Listed below are mean nearest-neighbour distance, surface energy and minimum direct gap of 7 films that contain magnesium. All values were calculated with PBEsol using SIESTA 5.4.2.

```
crystal         crystal structure   film  mean nearest-neighbour distance (Å)  surface energy (J/m²)  minimum direct gap (eV)
MgCdSe2(11-20)               P3m1  8.6 Å                                 2.57                    0.4                    2.174
KMgSb(10-10)               P6_3mc  4.2 Å                                 2.87                    0.5                    1.577
MgTe2(110)                   Pa-3  5.0 Å                                 2.81                    0.5                    1.122
MgCdS2(11-20)                P3m1  4.1 Å                                 2.42                    0.5                    3.099
Mg5Te2S3(100)               I-4m2  8.6 Å                                 2.53                    0.5                    2.281
MgZnF4(100)               P-42_1m  7.1 Å                                 1.97                    0.8                    4.798
MgZnO2(110)                P4/mmm  6.3 Å                                 2.11                    1.1                    2.748
```

Where the minimum direct gap is larger, the mean nearest-neighbour distance is mostly smaller. The tendency fails for KMgSb(10-10) and MgTe2(110): minimum direct gap 1.577 eV against 1.122 eV, mean nearest-neighbour distance 2.87 Å against 2.81 Å. The crystal with the larger minimum direct gap, KMgSb(10-10), has the larger mean nearest-neighbour distance. Minimum direct gap ranges from 1.122 eV for MgTe2(110) to 4.798 eV for MgZnF4(100).